Below are net spin moments per atom of 8 crystals of four elements. None of the values is measured. They were computed in VASP with r2SCAN. The geometries are PBE+U-relaxed. The formula determines the mean atomic mass. No calculation was involved.

```
crystal,structure,mean atomic mass (u),net moment per atom (μB)
MnCd2FeF10,P2_1/c,37.54,0.00
VTeO4F,C2/c,37.36,0.00
NaCaVO4,Cmcm,25.43,0.00
Rb4ZnNi3F12,Im-3m,40.57,0.10
Sr3TiV2O9,P-3m1,37.11,0.13
Ba3V2CoO9,P-3m1,47.79,0.20
Na4Co3Ag2O6,C2/c,38.70,0.20
VFeP2O8,P2_1/m,24.73,0.25
```

No clear trend links the net spin moment per atom to the mean atomic mass here. Split the table by whether the crystals contain fluorine. The 3 that do average 0.03 μB in net spin moment per atom. The rest average 0.16 μB.